Crystals of space group P6_3mc compared by longitudinal speed of sound and density

This table brings together 8 crystals of space group P6_3mc and their longitudinal speed of sound and density. The numbers come from PET-OMAD-S calculations run in UPET. We did not calculate the mean atomic mass. It is simply worked out from the chemical formula.

| crystal | mean atomic mass (u) | longitudinal speed of sound (km/s) | density (g/cm³) |
|---|---|---|---|
| KSnBi | 122.3 | 2.52 | 5.4 |
| KSnSb | 93.2 | 2.99 | 4.4 |
| KSnAs | 77.6 | 3.35 | 4.2 |
| KSnP | 62.9 | 3.82 | 3.6 |
| Mg2Pt3O8 | 58.6 | 4.98 | 8.6 |
| Li6ZnS4 | 21.4 | 5.02 | 2.3 |
| HfSiC2 | 57.6 | 5.76 | 7.3 |
| TaSiC2 | 58.3 | 6.35 | 7.9 |

Of all the crystals in the table, TaSiC2 has the highest longitudinal speed of sound at 6.35 km/s, while KSnBi has the lowest longitudinal speed of sound at 2.52 km/s. A higher mean atomic mass mostly goes with a lower longitudinal speed of sound in this table, although the trend is not strict. TaSiC2 goes against this: its mean atomic mass is higher than that of Li6ZnS4 (58.3 u against 21.4 u), yet its longitudinal speed of sound is higher (6.35 km/s against 5.02 km/s). KSnP 3.82 km/s, KSnAs 3.35 km/s, KSnSb 2.99 km/s, KSnBi 2.52 km/s: along this series, where one element moves down its group, the longitudinal speed of sound falls at every step.